Effective electron mass and minimum direct gap of crystals of 5 elements

This table covers 7 crystals of 5 elements. The columns give effective electron mass and minimum direct gap, calculated with PBE using VASP. No calculation was needed for the mean atomic mass. The formula gives it.

| crystal | structure | electron mass (mₑ) | mean atomic mass (u) | minimum direct gap (eV) |
|---|---|---|---|---|
| Zn4SiGeSn2O12 | R3 | 0.205 | 39.6 | 1.5 |
| Sc2AlIn2BN6 | Cm | 0.240 | 36.8 | 1.4 |
| HfSi3GeSnN8 | Pm | 0.371 | 40.4 | 2.0 |
| SrHfSnPbO6 | Pmmm | 0.496 | 68.8 | 3.3 |
| BaSrCa2Ti4O12 | I4/mmm | 0.571 | 34.4 | 1.8 |
| SrTiSnPbO6 | R3m | 0.831 | 55.7 | 2.9 |
| Na2ScPCO7 | P2_1/m | 3.968 | 20.5 | 4.5 |

As a tendency, a larger effective electron mass goes with a larger minimum direct gap. One exception involves Sc2AlIn2BN6 and Zn4SiGeSn2O12. Of the two, Sc2AlIn2BN6 has the larger effective electron mass, 0.240 mₑ to 0.205 mₑ. Its minimum direct gap, at 1.4 eV, is smaller than the 1.5 eV of Zn4SiGeSn2O12.